With PBE+U in VASP, the formation energy and lattice parameter a were calculated for 11 crystals of space group Imma. The results are listed in the table.

| crystal | formation energy (eV/atom) | a (Å) |
|---|---|---|
| MnCrFeO4 | -2.084 | 6.068 |
| LiFeSbO4 | -1.956 | 6.076 |
| KMgVF6 | -3.428 | 7.252 |
| RbMgVF6 | -3.447 | 7.299 |
| CsMgVF6 | -3.468 | 7.361 |
| Li2ScCoF7 | -3.274 | 7.537 |
| MnNiCu2F7 | -2.065 | 7.587 |
| K2MgVF7 | -3.396 | 7.610 |
| K2VNiF7 | -2.984 | 7.640 |
| Na2MnPdF7 | -2.509 | 7.708 |
| FeAg2As2O7 | -1.335 | 8.612 |

- Of all entries, the formation energy of FeAg2As2O7 is highest (-1.335 eV/atom). That of CsMgVF6 is lowest (-3.468 eV/atom).
- Between formation energy and lattice parameter a, no clear connection appears in this table.
- For MnCrFeO4, the formation energy is -2.084 eV/atom, and for MnNiCu2F7, -2.065 eV/atom. These are nearly the same. The lattice parameter a values, 6.068 Å and 7.587 Å, are not.
- Consider KMgVF6 -3.428 eV/atom, RbMgVF6 -3.447 eV/atom, CsMgVF6 -3.468 eV/atom. One element is replaced by the next one down its group. The formation energy falls every time.
- Averaged over the 3 crystals that contain iron, the formation energy is -1.792 eV/atom. Averaged over the others, it is -3.071 eV/atom.